## Results for crystals of space group R3: Poisson's ratio, lattice parameter c and volume per atom

The table below lists the Poisson's ratio, lattice parameter c and volume per atom of 6 crystals of space group R3, calculated with PBE+D3(BJ) in the unnamed code.

\begin{tabular}{lrrr}
\hline
crystal & Poisson's ratio & c (Å) & volume per atom (Å³) \\
\hline
Sc2I3Br3 & 0.23 & 19.51 & 33.685 \\
Mg2SiSnO6 & 0.26 & 13.64 & 10.059 \\
Sc2Br3Cl3 & 0.26 & 18.26 & 27.957 \\
Sc2Br3F3 & 0.34 & 16.74 & 23.123 \\
SnSb2O6 & 0.34 & 14.74 & 15.008 \\
ZnCdSn2O6 & 0.36 & 14.49 & 12.385 \\
\hline
\end{tabular}

In this table the lattice parameter c and the volume per atom rank the crystals identically, with no exceptions. The mean volume per atom is 28.255 Å³ among the 3 crystals that contain bromine and 12.484 Å³ among the remainder.